Table: shear modulus, volume per atom, elastic constant C12 and elastic constant C44 of crystals of space group P4/mmm that contain silver

Below are 15 crystals of space group P4/mmm that contain silver with their shear modulus, volume per atom, elastic constant C12 and elastic constant C44. All values were calculated with PET-OMAD-S in UPET.

\begin{tabular}{lrrrr}
\hline
crystal & shear modulus (GPa) & volume per atom (Å³) & C12 (GPa) & C44 (GPa) \\
\hline
AgSe3 & 10.58 & 21.82 & 56.41 & 1.2 \\
Rb2AgBiBr6 & 5.64 & 35.94 & 12.32 & 1.2 \\
Cs2AgSbI6 & 8.96 & 42.12 & 10.67 & 5.8 \\
Cs2AgBiI6 & 8.59 & 43.76 & 8.14 & 6.2 \\
InAg6Pb & 18.40 & 18.53 & 82.25 & 24.2 \\
Al6CuAg & 31.01 & 15.41 & 70.38 & 30.0 \\
Al3Ag & 34.82 & 16.14 & 73.78 & 30.2 \\
Ag6AsP & 29.22 & 16.56 & 93.49 & 32.3 \\
InAg6Au & 35.11 & 17.19 & 94.85 & 45.3 \\
CdCu2Ag & 36.82 & 14.68 & 91.08 & 64.6 \\
CuAg & 41.90 & 14.02 & 85.46 & 68.5 \\
Ti2CuAg & 36.12 & 14.95 & 105.97 & 70.1 \\
Zn2CuAg & 30.61 & 13.71 & 101.25 & 74.1 \\
Ta2Al5Ag & 73.04 & 16.05 & 131.26 & 78.2 \\
Cu2AgPd & 48.60 & 13.48 & 115.53 & 83.2 \\
\hline
\end{tabular}

There is a general tendency for the volume per atom to be smaller where the elastic constant C44 is higher. Take InAg6Au and Al6CuAg, which do not fit: the elastic constant C44 of InAg6Au is higher (45.3 GPa, against 30.0 GPa for Al6CuAg), whilst its volume per atom is larger (17.19 Å³, against 15.41 Å³). If you take the 6 crystals that contain copper, their mean volume per atom comes to 14.38 Å³, against 25.35 Å³ for the remainder. Cs2AgBiI6 has the largest volume per atom in the table, at 43.76 Å³, and Cu2AgPd the smallest, at 13.48 Å³.